Below are the density, mean nearest-neighbour distance and formation energy of 7 crystals that contain potassium. We calculated them with PET-OMat-S, using UPET.

```
crystal           density (g/cm³)  mean nearest-neighbour distance (Å)  formation energy (eV/atom)
K4ZnAs2 (C222_1)              2.5                               2.9610                      −0.438
RbKSr6 (P-6m2)                2.3                               4.2872                       0.111
KLaAs (Imm2)                  4.4                               3.1287                      −0.569
K2PbBi3 (R-3m)                6.8                               3.5637                      −0.294
KNaSn7 (P3m1)                 5.3                               3.1935                      −0.116
K5NaMnCl8 (Immm)              2.0                               2.8407                      −1.917
KYS2 (R-3m)                   3.0                               2.8804                      −1.912
```

- Crystals with a larger mean nearest-neighbour distance tend to have a higher formation energy as well. The rule is not strict.
- Compare KLaAs and K4ZnAs2. KLaAs has the larger mean nearest-neighbour distance, 3.1287 Å against 2.9610 Å. But its formation energy, −0.569 eV/atom, is lower than the −0.438 eV/atom of K4ZnAs2.
- The formation energy ranges from −1.917 eV/atom for K5NaMnCl8 to 0.111 eV/atom for RbKSr6.